**Minimum direct gap and mean nearest-neighbour distance computed for a set of films that contain aluminium**

For 8 films that contain aluminium, the minimum direct gap and mean nearest-neighbour distance were calculated with PBEsol using VASP, and the results are given below.

```
crystal           crystal structure                    film  minimum direct gap (eV)  mean nearest-neighbour distance (Å)
Al2InSb3(010)                  Imm2                  13.3 Å                      1.1                                2.688
Al2GaSb3(010)                  Imm2                  19.6 Å                      1.0                                2.656
Al6SbAs5(10-10)                P31m                   6.1 Å                      1.0                                2.450
AlGa4As4P(100)                 Imm2                   8.0 Å                      1.0                                2.397
Al2Ga2P3Cl3(100)                  –  10 Å, P at the surface                      1.5                                2.345
Al2GaP3(11-20)                 P3m1                   7.7 Å                      1.5                                2.333
AlInO3(10-10)              P6_3/mmc                  11.3 Å                      1.4                                1.913
ScAlN2(11-20)                  P3m1                  10.0 Å                      2.3                                1.905
```

A similar mean nearest-neighbour distance did not mean a similar minimum direct gap: AlInO3(10-10) and ScAlN2(11-20) had 1.913 Å and 1.905 Å, yet 1.4 eV and 2.3 eV. A larger mean nearest-neighbour distance generally went together with a smaller minimum direct gap. One exception was Al2InSb3(010): its mean nearest-neighbour distance was larger than that of Al6SbAs5(10-10) (2.688 Å against 2.450 Å), yet its minimum direct gap was larger (1.1 eV against 1.0 eV). The mean minimum direct gap was 1.0 eV for the 3 crystals that contain antimony, and 1.5 eV for the rest.